We ran MACE-MPA-0 calculations in MACE 0.3.16 on 16 crystals of space group I-42m that contain sulfur and collected their density and volume per atom in the table below. The mean atomic mass is not a calculated result. It follows directly from the formula.

| crystal | density (g/cm³) | mean atomic mass (u) | volume per atom (Å³) |
|---|---|---|---|
| MnAg2SnS4 | 4.5 | 65 | 23.904 |
| Zr2HfTiS8 | 4.5 | 55 | 20.647 |
| MnCu2SnS4 | 4.3 | 54 | 20.596 |
| BeCd3S4 | 4.4 | 59 | 22.493 |
| SrCaPb2S6 | 4.3 | 73 | 28.129 |
| GaCd2AgS4 | 4.5 | 66 | 24.285 |
| Li2CoSnS4 | 3.1 | 40 | 21.074 |
| Li4TiS4 | 1.8 | 23 | 21.262 |
| GaInAg2S4 | 4.6 | 66 | 23.693 |
| Zn4TeSe2S | 5.0 | 72 | 24.158 |
| KNbAg2S4 | 3.7 | 59 | 26.569 |
| MnAu2SnS4 | 6.3 | 87 | 22.911 |
| CuAg2AsS4 | 4.6 | 60 | 21.622 |
| AlGaAg2S4 | 4.2 | 55 | 21.860 |
| ScGaAg2S4 | 4.1 | 57 | 23.380 |
| CoCu2SiS4 | 4.0 | 43 | 17.712 |

- Of all the entries, SrCaPb2S6 has the largest volume per atom, at 28.129 Å³, and CoCu2SiS4 has the smallest, at 17.712 Å³.
- There is a rough trend in the table: a larger volume per atom mostly comes with a higher mean atomic mass.
- Take KNbAg2S4 (volume per atom 26.569 Å³, mean atomic mass 59 u) and MnAu2SnS4 (volume per atom 22.911 Å³, mean atomic mass 87 u). The first has the larger volume per atom, but its mean atomic mass is lower, which goes against the trend.
- For MnCu2SnS4 20.596 Å³, MnAg2SnS4 23.904 Å³, MnAu2SnS4 22.911 Å³, where one element steps down its group, the volume per atom follows no single direction.
- Split the table in two: the 3 crystals that contain copper average 19.977 Å³ in volume per atom, and the rest average 23.413 Å³.
- The volume per atom barely differs between Li4TiS4 (21.262 Å³) and CuAg2AsS4 (21.622 Å³). The mean atomic mass does: 23 u against 60 u.